### Films with (001) faces: minimum direct gap, electron affinity and ionisation energy

The following table collects the calculated minimum direct gap, electron affinity and ionisation energy of 11 films with (001) faces. The calculations were carried out in GPAW 26.7.0 at the PW91 level. The structures used here are those obtained earlier by relaxation with PBEsol.

| crystal | crystal structure | film | minimum direct gap (eV) | electron affinity (eV) | ionisation energy (eV) |
|---|---|---|---|---|---|
| SnO2(001) | rutile | 4.8 Å | 0.829 | 5.73 | 6.3 |
| SiO2(001) | P4_32_12 | 4.6 Å | 1.829 | 4.45 | 6.3 |
| ZnO(001) | rock salt | 19.2 Å | 2.319 | 4.26 | 5.2 |
| ZrTiO4(001) | P2/c | 12.7 Å | 2.270 | 3.86 | 6.1 |
| PbTe(001) | rock salt | 9.7 Å | 0.839 | 3.55 | 4.4 |
| PbSe(001) | rock salt | 12.2 Å | 0.875 | 3.54 | 4.4 |
| ZnP2(001) | P4_12_12 | 4.6 Å | 1.880 | 3.52 | 5.1 |
| Si(001) | diamond | 5.4 Å, H-capped | 2.034 | 3.42 | 5.4 |
| Si2Te3O10(001) | – | 9 Å, Si at the surface | 3.378 | 3.11 | 6.4 |
| TeO2(001) | – | 9 Å, Te at the surface | 2.652 | 2.88 | 5.3 |
| Li2HIO(001) | Pnma | 6.5 Å | 3.970 | 2.07 | 6.0 |

With respect to the minimum direct gap, the extremes are Li2HIO(001) at 3.970 eV and SnO2(001) at 0.829 eV. A larger minimum direct gap goes, as a rule, with a smaller electron affinity. A counterexample is provided by ZnO(001) and PbSe(001). The minimum direct gap is 2.319 eV for ZnO(001) and 0.875 eV for PbSe(001), so that of ZnO(001) is larger. The electron affinity is 4.26 eV for ZnO(001) and 3.54 eV for PbSe(001), so that of ZnO(001) is larger. For SnO2(001) and PbTe(001), nearly equal values of minimum direct gap (0.829 eV, 0.839 eV) are accompanied by clearly different values of electron affinity (5.73 eV, 3.55 eV).